## Computed work function and density of states near the Fermi level for films that contain iridium

The table that follows gathers 7 films that contain iridium together with their work function and density of states near the Fermi level. The values are not measured but calculated, with rev-vdW-DF2 as implemented in VASP. I did not relax the structures with the method used for the properties but beforehand, with PBEsol.

```
crystal             crystal structure                     film  work function (eV)  DOS within 0.2 eV of the Fermi level (states/eV per atom)
Al3Pt2Ir5(110)                      –  11 Å, Pt at the surface                5.89                                                        0.6
PtIrSi2(010)                   Pmc2_1                   18.1 Å                4.92                                                        0.2
Pd2Ir7Ru5Si14(110)                  –  15 Å, Pd at the surface                4.95                                                        0.6
VIr3(111)                  Cu3Au type                    8.8 Å                5.61                                                        1.0
Co2Ir7Ru5Si14(110)                  –  15 Å, Co at the surface                5.08                                                        0.5
IrRuSi2(110)                        –  15 Å, Ru at the surface                5.03                                                        0.5
Al3Ir5W2(110)                       –   11 Å, W at the surface                5.20                                                        0.7
```

Of the crystals in the table, VIr3(111) has the highest density of states near the Fermi level, 1.0 states/eV per atom, and PtIrSi2(010) the lowest, 0.2 states/eV per atom. I find that work function and density of states near the Fermi level tend to rise together: where the work function is larger, the density of states near the Fermi level is usually higher as well.

I note an exception in Co2Ir7Ru5Si14(110) and Pd2Ir7Ru5Si14(110). Although Co2Ir7Ru5Si14(110) has a larger work function (5.08 eV) than Pd2Ir7Ru5Si14(110) (4.95 eV), its density of states near the Fermi level of 0.5 states/eV per atom is lower than the 0.6 states/eV per atom found for Pd2Ir7Ru5Si14(110). Averaged over the 4 crystals that contain silicon, the density of states near the Fermi level is 0.5 states/eV per atom. For the remaining crystals the mean is 0.8 states/eV per atom. PtIrSi2(010) and Pd2Ir7Ru5Si14(110) have nearly the same work function, 4.92 eV and 4.95 eV, but clearly different densities of states near the Fermi level: 0.2 states/eV per atom and 0.6 states/eV per atom.